## The density of states near the Fermi level and Fermi velocity of crystals that contain tungsten

The following table holds results for 8 crystals that contain tungsten, namely their density of states near the Fermi level and Fermi velocity. These were computed with PW91 in SIESTA 5.4.2. Before these calculations, the structures had been relaxed with a different method, PBEsol.

```
crystal	DOS within 0.2 eV of the Fermi level (states/eV per atom)	mean Fermi velocity (×10⁵ m/s)
PdWSi (half-Heusler)	1.712	2.3
PtWSi (half-Heusler)	1.154	2.9
WMo (Cmmm)	0.545	7.8
ZrWN2 (P-3m1)	0.278	4.0
HfWN2 (P4/mmm)	0.500	6.2
WMoC2 (P-3m1)	0.332	3.6
ZrWN2 (P-6m2)	0.226	2.9
HfWC (P3m1)	0.347	2.2
```

Looking at the Fermi velocity column, WMo comes out on top with 7.8 ×10⁵ m/s and HfWC at the bottom with 2.2 ×10⁵ m/s. There is no clear connection here between the density of states near the Fermi level and the Fermi velocity.